## Formation energies for a set of crystals of space group P-3m1

For 15 crystals of space group P-3m1, the formation energies were calculated with PBE, using Quantum ESPRESSO. The values are given in the table below. The mean atomic mass is included for reference. It is obtained from the formula, not from the calculations.

| crystal | formation energy (eV/atom) | mean atomic mass (u) |
|---|---|---|
| Ba2TiVS6 | −1.5367 | 57 |
| In2Ag | 0.0103 | 113 |
| CoNi2Si6 | −0.4135 | 38 |
| ZrHfVN3 | −1.4492 | 60 |
| Ba3TiNb2O9 | −2.9422 | 53 |
| Fe3Se2S | −0.1038 | 60 |
| GeSn2Se3 | −0.3508 | 91 |
| CrMo5N6 | −0.4250 | 51 |
| Zr4Mo2NO | −0.8698 | 73 |
| SrZn2As2 | −0.6629 | 74 |
| Ba2SrNb3O9 | −2.8377 | 52 |
| Ni2PtSi6 | −0.3449 | 53 |
| V4Ga2PN | −0.5273 | 49 |
| LiCu3Si2 | 0.1366 | 42 |
| Zr5TiN6 | −1.7359 | 49 |

The formation energy and the mean atomic mass do not appear to be related in any clear way here. For GeSn2Se3 and Ni2PtSi6, the formation energy is almost equal (−0.3508 eV/atom and −0.3449 eV/atom), while the mean atomic mass is clearly not (91 u and 53 u).